**Calculated electron affinity and minimum direct gap for films that contain indium**

The table lists the electron affinity and minimum direct gap of 10 films that contain indium, calculated with HSE06 in the unnamed code. Crystal structures come from a prior relaxation with PBE.

```json
[
  {"crystal": "Al3GaInAs5(11-20)", "crystal structure": "R3m", "film": "8.2 Å", "electron affinity (eV)": 3.850, "minimum direct gap (eV)": 2.1},
  {"crystal": "In2AsP(11-20)", "crystal structure": "R3m", "film": "6.4 Å", "electron affinity (eV)": 4.274, "minimum direct gap (eV)": 1.5},
  {"crystal": "In4CdAs4S(11-20)", "crystal structure": "R3m", "film": "8.7 Å", "electron affinity (eV)": 3.981, "minimum direct gap (eV)": 1.5},
  {"crystal": "AlInCu2O4(11-20)", "crystal structure": "P-3m1", "film": "7.8 Å", "electron affinity (eV)": 3.753, "minimum direct gap (eV)": 1.5},
  {"crystal": "Y3In2N5(11-20)", "crystal structure": "R-3m", "film": "6.9 Å", "electron affinity (eV)": 2.672, "minimum direct gap (eV)": 1.4},
  {"crystal": "In2WO6(001)", "crystal structure": "P4_2/mnm", "film": "4.8 Å", "electron affinity (eV)": 3.708, "minimum direct gap (eV)": 2.4},
  {"crystal": "InN(10-10)", "crystal structure": "wurtzite", "film": "9.3 Å", "electron affinity (eV)": 4.659, "minimum direct gap (eV)": 1.0},
  {"crystal": "InCuO2(11-20)", "crystal structure": "R-3m", "film": "10.1 Å", "electron affinity (eV)": 3.879, "minimum direct gap (eV)": 1.4},
  {"crystal": "ScInN2(110)", "crystal structure": "P4/mmm", "film": "6.9 Å", "electron affinity (eV)": 3.640, "minimum direct gap (eV)": 1.2},
  {"crystal": "Y2Sc2InN5(100)", "crystal structure": "C2/m", "film": "9.6 Å", "electron affinity (eV)": 2.961, "minimum direct gap (eV)": 1.0}
]
```

Averaged over the 4 crystals that contain nitrogen, the minimum direct gap is 1.1 eV. The remaining crystals average 1.7 eV. Knowing the minimum direct gap of a crystal in this table says little about its electron affinity.